**Ionisation energy and electron affinity calculated for films that contain oxygen**

The table below gives the ionisation energy and electron affinity for 8 films that contain oxygen. All values were obtained from LDA calculations carried out in VASP 6.6.1. The geometries underlying these results were relaxed with HSE06 in a preceding step.

```
crystal,crystal structure,film,ionisation energy (eV),electron affinity (eV)
CaO2(010),C2/c,7.1 Å,4.474,1.90
K2Ge2Pb2O7(10-10),P-3,10.0 Å,4.949,2.56
CaSnO3(10-11),R-3,13.6 Å,5.377,3.25
Zn2GaNO2(100),Cmc2_1,4.8 Å,5.757,4.15
ZrGe2O6(10-11),P-31m,12.4 Å,7.402,4.23
SiGeN2O(010),Cc,8.5 Å,6.814,4.42
Bi2SO2(001),Pnnm,5.7 Å,5.193,5.07
ZnMoO4(110),P2/c,10.8 Å,8.385,5.86
```

For the majority of entries, a crystal whose ionisation energy is higher than that of another also has a larger electron affinity. This trend is not without exceptions. Zn2GaNO2(100) has a higher ionisation energy than Bi2SO2(001) (5.757 eV against 5.193 eV), yet its electron affinity is smaller (4.15 eV against 5.07 eV). Values of the ionisation energy span the interval between 4.474 eV, found for CaO2(010), and 8.385 eV, found for ZnMoO4(110).